### Calculated Young's modulus, transverse speed of sound and minimum optical phonon frequency for crystals that contain oxygen

This table covers 12 crystals that contain oxygen. Its columns give the Young's modulus, transverse speed of sound and minimum optical phonon frequency. The numbers come from MACE-MPA-0 calculations run in MACE 0.3.16.

```
crystal              Young's modulus (GPa)  transverse speed of sound (km/s)  min. optical phonon at Γ (cm⁻¹)
YAl2GaO6 (R32)                       210.7                               4.0                             -171
AlNO4 (P3_221)                       111.7                               3.9                               83
Sc2Zn2AlGaO8 (Pm)                    167.3                               3.7                               97
Ti2TaNbO8 (C2/m)                     207.8                               3.6                              -55
LaSc2AlO6 (R3)                       161.3                               3.6                               80
MgSc2Si2O8 (P-3c1)                    75.7                               3.1                               49
VInCd2O6 (C2/m)                      169.6                               3.1                               46
MgBi2O6 (Cmmm)                       133.5                               2.6                               60
BaGa2O4 (Cc)                          85.7                               2.6                               34
La2ZnMo3O10 (I-4m2)                  103.3                               2.5                               35
Sr4Sb2O (I4/mmm)                      65.7                               2.4                               64
RbLaAu4O8 (I-4)                       88.7                               1.9                               86
```

Now compare the Young's modulus with the transverse speed of sound. Crystals with a higher Young's modulus mostly have a higher transverse speed of sound as well. This is a tendency, not a strict rule. Take VInCd2O6 and AlNO4 as a counterexample. Their Young's modulus values are 169.6 GPa and 111.7 GPa. Their transverse speed of sound values are 3.1 km/s and 3.9 km/s. So VInCd2O6 has the higher Young's modulus, but its transverse speed of sound is lower. Take the 4 crystals that contain aluminium. Their Young's modulus averages 162.8 GPa. The other crystals average 116.2 GPa. The Young's modulus is highest for YAl2GaO6. Its value is 210.7 GPa. The Young's modulus is lowest for Sr4Sb2O. Its value is 65.7 GPa. The table lists the phonon frequencies. By convention, an imaginary frequency is written as a negative number. Whenever one appears, the structure cannot be stable in this form.